### The distance to the site's neighbours and change in volume per atom of point defects in crystals that contain niobium from calculation

Below are the distance to the site's neighbours and change in volume per atom of 14 point defects in crystals that contain niobium. They were calculated, not measured. The method was SevenNet-l3i5, and the program was SevenNet.

```
crystal,crystal structure,defect,mean distance to neighbours (Å),change in volume (%)
Nb3CrMoN5,P3m1,20% S,2.445,6.36
TaNb2C3,P2/m,"Bi-doped, cell of 24 atoms",2.373,3.60
Ti7NbC4,R3m,12.5% Cl,2.332,3.45
Hf3Nb2Al3,P6_3/mcm,25% Sc,2.814,1.44
Ti3Nb3Al2C4,P-3m1,25% In,3.078,1.27
Ta2NbCN2,Pm,"Sb-doped, cell of 36 atoms",2.297,1.27
TiNbIr2O8,Cmmm,"F-doped, cell of 24 atoms",2.115,0.85
Ba2Nb5O9,P4/mmm,"F-doped, cell of 32 atoms",2.268,0.50
TaNbCo4,F-43m,"Fe-doped, cell of 24 atoms",2.374,0.38
HfNb3Mo2N6,P3m1,"W-doped, cell of 48 atoms",2.142,0.01
Nb2PC,P6_3/mmc,"N-doped, cell of 32 atoms",2.247,-0.36
Ta2Nb4C3,P-3m1,12.5% Mn,2.077,-0.77
TiNbAl6,Cmmm,"Mo-doped, cell of 32 atoms",2.816,-0.98
Nb3Te,Pm-3n,12.5% Se,2.901,-1.11
```

The change in volume per atom and the distance to the site's neighbours show no clear relation in this table.